For 8 crystals of space group P4mm, the formation energy and maximum atomic spin moment were calculated with PBEsol in VASP and collected in the table below. The mean atomic mass was not a calculated result. It followed directly from the chemical formula.

| crystal | formation energy (eV/atom) | mean atomic mass (u) | max. spin moment of an atom (μB) |
|---|---|---|---|
| Nb3Ru3CN5 | −0.3247 | 55.3 | 0.126 |
| Mn3GaCo3Ge | −0.0930 | 60.5 | 2.234 |
| Mn2Fe2Ni3Pd | 0.0289 | 63.0 | 3.442 |
| GaCoCu2 | −0.0442 | 63.9 | 0.279 |
| Mn3GaCo3Sn | 0.0175 | 66.3 | 2.647 |
| Mn3GaCo3Pb | 0.1890 | 77.3 | 3.098 |
| Ce2AsICl2 | −1.5841 | 92.2 | 0.961 |
| CoNiPd2Pt2 | −0.0456 | 120.1 | 2.020 |

The largest maximum atomic spin moment was calculated for Mn2Fe2Ni3Pd, at 3.442 μB, and the smallest maximum atomic spin moment for Nb3Ru3CN5, at 0.126 μB. A larger maximum atomic spin moment mostly went together with a higher formation energy. Compared with GaCoCu2, Mn3GaCo3Ge had a larger maximum atomic spin moment, 2.234 μB against 0.279 μB, but a lower formation energy, −0.0930 eV/atom against −0.0442 eV/atom, contrary to the tendency. The 4 crystals that contain manganese had a mean maximum atomic spin moment of 2.855 μB, the others a mean of 0.847 μB. The series Mn3GaCo3Ge 2.234 μB, Mn3GaCo3Sn 2.647 μB, Mn3GaCo3Pb 3.098 μB showed the maximum atomic spin moment increasing steadily as one element moved down its group.